The table lists 11 crystals of space group R3m with their isotopically pure lattice thermal conductivity at 300 K and elastic constant C33. All values were calculated with PBEsol in the unnamed code.

```
crystal      lattice thermal conductivity at 300 K, single isotopes (W/(m K))  C33 (GPa)
Ga7Sb6As                                                                18.14      108.3
In5Sb4As                                                                 9.07       82.7
Ga2In5N7                                                                47.98      285.8
Al7Sb2As2P3                                                             19.48      139.7
Ga5Sb4As                                                                18.47      110.0
Al2GaIn2Sb5                                                             10.85       92.1
Zn5Te2Se3                                                               10.35      106.8
In7Sb6As                                                                 8.32       81.6
CdPb3Te2Se2                                                              0.83       71.3
In5As3P2                                                                23.13      110.8
Al7Sb6As                                                                25.55      107.5
```

Among these crystals, the isotopically pure lattice thermal conductivity at 300 K of Ga2In5N7 is highest, namely 47.98 W/(m K). That of CdPb3Te2Se2 is lowest, namely 0.83 W/(m K). A trend is visible. Crystals with a higher elastic constant C33 mostly show a higher isotopically pure lattice thermal conductivity at 300 K. Not every pair follows this. Al7Sb2As2P3 has an elastic constant C33 of 139.7 GPa, and Al7Sb6As one of 107.5 GPa. The isotopically pure lattice thermal conductivity at 300 K of Al7Sb2As2P3 is lower, however, at 19.48 W/(m K) compared with 25.55 W/(m K).